For this exercise, the Young's modulus and elastic constant C12 of 11 crystals of space group P-6m2 were calculated with PBEsol, using the unnamed code, and collected in the table below.

```
crystal    Young's modulus (GPa)  C12 (GPa)
Nb4MoC2N3                  506.4     243.26
Ta2MoN3                    519.7     188.33
Mg2BrCl3                    25.2      37.06
Ti4HgPbC2                  220.7      86.88
HfTaAlC                    293.9      95.12
ZrAlWC                     269.5      94.32
K2ZnHgAs2                   48.2      40.15
Ni2SbAs                    127.6     115.71
Ti2BrN                     242.6      86.07
La6InAg                     36.2      34.97
Sc2AlGaO6                  245.4     152.66
```

In this set, the Young's modulus ranged from 25.2 GPa for Mg2BrCl3 to 519.7 GPa for Ta2MoN3. As a rule, though not without exceptions, the crystals with the higher elastic constant C12 were also those with the higher Young's modulus. For Ni2SbAs compared with ZrAlWC, the tendency was reversed. The elastic constant C12 was 115.71 GPa against 94.32 GPa, while the Young's modulus was 127.6 GPa against 269.5 GPa, so Ni2SbAs had the higher elastic constant C12 and still the lower Young's modulus. The 3 crystals that contain nitrogen had a mean Young's modulus of 422.9 GPa, against 158.3 GPa for the rest.